The table lists formation energy and volume per atom for 13 crystals that contain molybdenum, calculated at the r2SCAN+rVV10 level with VASP. Mean atomic masses derive from the chemical formulas, not from the calculations.

```
crystal            formation energy (eV/atom)  mean atomic mass (u)  volume per atom (Å³)
NbW2MoS8 (P-6m2)                        -1.06                  67.8                 18.42
Nb2ReMoS8 (Pmm2)                        -1.02                  60.4                 18.56
NbMoSe3S (P3m1)                         -0.92                  76.3                 20.79
TaMo3N2 (C2/m)                          -0.57                  82.8                 12.22
VMo3Te4Se4 (Cm)                         -0.51                  97.1                 23.09
Mo4Te5Se3 (Cm)                          -0.45                 104.9                 23.88
Mo4Te6SeS (P3m1)                        -0.42                 105.0                 23.98
WMo3Te6S2 (Imm2)                        -0.40                 108.5                 24.10
WMo3N2 (C2/m)                           -0.34                  83.3                 12.03
W3MoTe4Se4 (Pm)                         -0.34                 122.8                 24.56
ReMo3Te8 (Pmm2)                         -0.19                 124.6                 25.72
Nb3AlRhMo3 (Pmm2)                       -0.17                  87.1                 16.19
VMo3 (Fm-3m)                            -0.11                  84.7                 14.96
```

- Mean atomic mass and volume per atom tend to increase together across the table.
- One departure: WMo3N2 exceeds Nb2ReMoS8 in mean atomic mass (83.3 u against 60.4 u), while its volume per atom of 12.03 Å³ is smaller than the 18.56 Å³ of Nb2ReMoS8.
- ReMo3Te8 has the largest volume per atom (25.72 Å³), WMo3N2 the smallest (12.03 Å³).